This brief covers 10 phosphorus-doped crystals that contain oxygen. For each, it gives maximum atomic spin moment and maximum gap near the Fermi level. The values come from PBE calculations run in GPAW 26.7.0.

| crystal | crystal structure | defect | max. spin moment of an atom (μB) | max. gap near the Fermi level (eV) |
|---|---|---|---|---|
| TiO2 | P4_2/mnm | P-doped, cell of 24 atoms | 0.28 | 0.62 |
| SiO2 | rutile | P-doped, +1% biaxial strain in the (001) plane, cell of 24 atoms | 0.34 | 1.39 |
| TaNbO5 | P2/m | P-doped, cell of 28 atoms | 0.28 | 0.25 |
| Mg2Se3C2O3 | C2 | P-doped, cell of 30 atoms | 0.21 | 1.34 |
| KLaTi2O6 | Amm2 | P-doped, cell of 30 atoms | 0.29 | 0.50 |
| Mg2GeO4 | P-3m1 | P-doped, cell of 28 atoms | 0.25 | 0.65 |
| MgZn3O4 | Pmm2 | P-doped, cell of 32 atoms | 0.24 | 0.23 |
| BaSrTi2O6 | P4mm | P-doped, cell of 40 atoms | 0.26 | 0.96 |
| HfO2 | P2_1/c | P-doped, cell of 24 atoms | 0.26 | 1.72 |
| MgZnO2 | R3m | P-doped, +3% biaxial strain in the (0001) plane, cell of 28 atoms | 0.26 | 0.73 |

P-doped HfO2 has the largest maximum gap near the Fermi level in the table: 1.72 eV. P-doped MgZn3O4 has the smallest: 0.23 eV. In this set, the maximum gap near the Fermi level does not follow the maximum atomic spin moment in any clear way.